For 8 crystals that contain bismuth, minimum direct gaps were calculated with Quantum ESPRESSO 7.5 at the WC level, and the results are collected below. Relaxation of the structures had been done with PBEsol before this step. Only the mean atomic mass does not come from the calculations, since it follows directly from the formula.

```
crystal,structure,minimum direct gap (eV),mean atomic mass (u)
ZrCoBi,half-Heusler,1.736,120
KBiS2,R-3m,1.689,78
Ba2TaBiO6,Pmm2,2.270,76
TaBiO4,Pmn2_1,2.723,76
LaBi3O8,Cm,1.242,74
GaInBi2O6,P-6m2,1.898,70
Li2ScBiS4,C2/m,1.785,50
Li2NbBiO6,R3,1.646,41
```

For minimum direct gap, the range runs from 1.242 eV for LaBi3O8 up to 2.723 eV for TaBiO4. Across these crystals, minimum direct gap does not follow mean atomic mass in any obvious way.